Crystals of space group R-3m: computed minimum optical phonon frequency, volume per atom and maximum zone-centre phonon frequency without LO shift

The minimum optical phonon frequency, volume per atom and maximum zone-centre phonon frequency without LO shift given below were computed for 6 crystals of space group R-3m at the r2SCAN level, with VASP 6.6.1 used for all runs.

| crystal | min. optical phonon at Γ (cm⁻¹) | volume per atom (Å³) | max. phonon at Γ, no LO shift (cm⁻¹) |
|---|---|---|---|
| YOF | 137.7 | 13.11 | 484 |
| CdCN2 | 197.2 | 13.32 | 2074 |
| BaZrN2 | -97.6 | 15.93 | 579 |
| KGdO2 | 99.7 | 16.64 | 466 |
| Mg2SeS | 137.8 | 18.93 | 351 |
| MgHf | 112.4 | 21.81 | 237 |

Of all entries, MgHf has the largest volume per atom, at 21.81 Å³, while YOF has the smallest volume per atom, at 13.11 Å³. Where a crystal has a larger volume per atom than another, its maximum zone-centre phonon frequency without LO shift is in most cases lower. An exception is found for CdCN2 and YOF: CdCN2 has the larger volume per atom of the two (13.32 Å³ against 13.11 Å³), yet its maximum zone-centre phonon frequency without LO shift is higher (2074 cm⁻¹ against 484 cm⁻¹).

Negative values in the phonon table are used to denote imaginary frequencies, and an imaginary frequency indicates that the structure is not stable in this form.